Crystals that contain nitrogen compared by Fermi velocity and formation energy

We calculated the Fermi velocity and formation energy of 8 crystals that contain nitrogen with LDA, running the calculations in VASP. The table gathers the results.

\begin{tabular}{lrr}
\hline
crystal & mean Fermi velocity (×10⁵ m/s) & formation energy (eV/atom) \\
\hline
HfTiCN (R3m) & 6.7 & -1.595 \\
ZrTi2N (Cmmm) & 3.7 & -1.226 \\
Mo2N (R-3m) & 4.2 & -0.539 \\
WMoN (R3m) & 4.2 & -0.469 \\
NbAlN2 (R-3m) & 4.6 & -1.483 \\
HfN (zinc blende) & 7.5 & -1.807 \\
ZrMoSiN (R3m) & 3.2 & -0.812 \\
LaN2 (I4/mmm) & 4.7 & -1.262 \\
\hline
\end{tabular}

Sort the rows by Fermi velocity and the formation energy mostly drops as you go, so a higher Fermi velocity usually means a lower formation energy. The trend breaks for WMoN and ZrMoSiN: WMoN has a higher Fermi velocity (4.2 ×10⁵ m/s, against 3.2 ×10⁵ m/s for ZrMoSiN), but the formation energy of WMoN is higher, at −0.469 eV/atom against −0.812 eV/atom. Group the crystals by whether they contain molybdenum. The 3 that do have a mean formation energy of −0.607 eV/atom, the others one of −1.475 eV/atom.